Point defects in crystals that contain antimony compared by change in volume per atom, distance to the site's neighbours and maximum gap near the Fermi level

For 14 point defects in crystals that contain antimony we calculated change in volume per atom, distance to the site's neighbours and maximum gap near the Fermi level with r2SCAN, using the unnamed code, and collected the results in the table.

| crystal | crystal structure | defect | change in volume (%) | mean distance to neighbours (Å) | max. gap near the Fermi level (eV) |
|---|---|---|---|---|---|
| BaSb2O6 | P-31m | Sr-doped, cell of 54 atoms | −1.260 | 2.6421 | 3.8 |
| Al8SbAs7 | C2 | Hg-doped, cell of 32 atoms | 1.095 | 2.6525 | 1.5 |
| Na3SbSeS3 | R3m | Mo-doped, cell of 32 atoms | −1.107 | 2.2777 | 1.4 |
| Al3Ga2Sb5 | C2 | Cd-doped, cell of 30 atoms | 1.010 | 2.7770 | 1.2 |
| BaSrCa2Sb2O | I4mm | S-doped, cell of 35 atoms | 2.998 | 2.7161 | 1.0 |
| Al2SbAs | Cm | 4.17% Ge | 0.270 | 2.6442 | 0.8 |
| Al4SbAsP2 | Pm | Ge-doped, cell of 32 atoms | 0.003 | 2.4394 | 0.7 |
| La3SbO3 | C2/m | 16.7% Ge | −0.324 | 3.7944 | 0.6 |
| Ga3Sb2P | Imm2 | 20% Te | 3.181 | 2.7249 | 0.6 |
| YPtSb | half-Heusler | Ag-doped, cell of 48 atoms | 0.648 | 2.9004 | 0.5 |
| InSb | zinc blende | Zr-doped, cell of 32 atoms | 0.706 | 2.8365 | 0.4 |
| AlGaIn2Sb4 | Cm | Hg-doped, cell of 32 atoms | 0.870 | 2.7883 | 0.4 |
| ZnSb | Pbca | Ge-doped, cell of 32 atoms | −1.426 | 2.5623 | 0.3 |
| Al4SbAs3 | P-42m | 12.5% Si, +1.5% biaxial strain in the (001) plane | −0.435 | 2.5190 | 0.3 |

Compare Sr-doped BaSb2O6 and Hg-doped Al8SbAs7. Their distances to the site's neighbours are nearly equal (2.6421 Å against 2.6525 Å), yet the maximum gap near the Fermi level of Sr-doped BaSb2O6 is 3.8 eV and that of Hg-doped Al8SbAs7 is 1.5 eV. For these crystals, the distance to the site's neighbours and the maximum gap near the Fermi level show no evident connection. Averaged over the 3 crystals that contain oxygen, the maximum gap near the Fermi level is 1.8 eV, against 0.7 eV for the rest.